### Formation energy, density of states near the Fermi level and volume per atom of crystals that contain germanium

In the following table, 13 crystals that contain germanium are compared by their formation energy, density of states near the Fermi level and volume per atom. These values come from calculations with PBE in GPAW 26.7.0. PBE usually gives volumes slightly larger than measured ones, and so densities that are slightly too low.

\begin{tabular}{lrrrr}
\hline
crystal & structure & formation energy (eV/atom) & DOS within 0.2 eV of the Fermi level (states/eV per atom) & volume per atom (Å³) \\
\hline
Pd5GePb & R3m & -0.1666 & 0.60 & 17.8 \\
Ni3PtGe4 & Pm & -0.3481 & 0.35 & 14.5 \\
Si2Ge3Pb & P3m1 & 0.1828 & 0.14 & 25.4 \\
TiMoSi2Ge2 & C2 & -0.3456 & 0.46 & 14.8 \\
Li2CdSiGe2 & R3m & -0.1011 & 0.24 & 19.3 \\
TaWSi2Ge2 & P4mm & -0.1945 & 0.25 & 15.1 \\
Pd4SiGe & P-6m2 & -0.4312 & 0.51 & 14.9 \\
Ti4AlGeC2 & P-6m2 & -0.7955 & 0.40 & 13.7 \\
ZrNiGe2 & Immm & -0.3011 & 0.57 & 17.1 \\
HfNiSiGe & Pm & -0.3496 & 0.52 & 15.9 \\
ZrRu3Si2Ge2 & Pm & -0.3459 & 0.47 & 16.0 \\
InAuPdGe & P3m1 & -0.2501 & 0.41 & 20.2 \\
HfNbGe4 & F222 & -0.3922 & 0.32 & 17.2 \\
\hline
\end{tabular}

Si2Ge3Pb has the largest volume per atom in the table (25.4 Å³), while the smallest volume per atom belongs to Ti4AlGeC2 (13.7 Å³). As a rough trend, the volume per atom is larger for crystals whose formation energy is higher. TiMoSi2Ge2 departs from this tendency: its formation energy is higher than that of HfNbGe4 (-0.3456 eV/atom against -0.3922 eV/atom), yet its volume per atom is smaller (14.8 Å³ against 17.2 Å³).